# Calculated maximum zone-centre phonon frequency without LO shift, volume per atom and formation energy of crystals of three elements

For 11 crystals of three elements, we calculated the maximum zone-centre phonon frequency without LO shift, volume per atom and formation energy using HSE06 as implemented in the unnamed code, and the results are collected here.

```
crystal,structure,"max. phonon at Γ, no LO shift (cm⁻¹)",volume per atom (Å³),formation energy (eV/atom)
SiPbO4,F-43m,1074.0,23.78,-1.545
ZnSnP2,I-42d,360.8,22.79,-0.264
Y3InN,Pm-3m,407.2,22.14,-1.139
Al2SbAs,P4/mmm,256.3,20.79,-0.060
Sc3InN,Pm-3m,478.3,17.61,-1.231
HfSiC2,P-4m2,778.4,13.07,-0.015
LuWO4,Cmmm,831.5,12.55,-2.603
SrTiO3,I4/mcm,855.6,11.81,-3.284
ScWO4,Cmmm,866.6,11.50,-2.672
InNi3N,Pm-3m,560.5,11.23,-0.204
CaTiO3,I4/mcm,862.8,11.11,-3.267
```

Crystals with a higher formation energy tend to have a lower maximum zone-centre phonon frequency without LO shift. SiPbO4 and SrTiO3 go against this trend: SiPbO4 has the higher formation energy of the two (−1.545 eV/atom against −3.284 eV/atom), yet its maximum zone-centre phonon frequency without LO shift is higher (1074.0 cm⁻¹ against 855.6 cm⁻¹). Likewise, HfSiC2 combines a higher formation energy than ZnSnP2 (−0.015 eV/atom compared with −0.264 eV/atom) with a maximum zone-centre phonon frequency without LO shift that is higher (778.4 cm⁻¹ compared with 360.8 cm⁻¹). The mean maximum zone-centre phonon frequency without LO shift comes to 898.1 cm⁻¹ across the 5 crystals that contain oxygen, and to 473.6 cm⁻¹ across the others.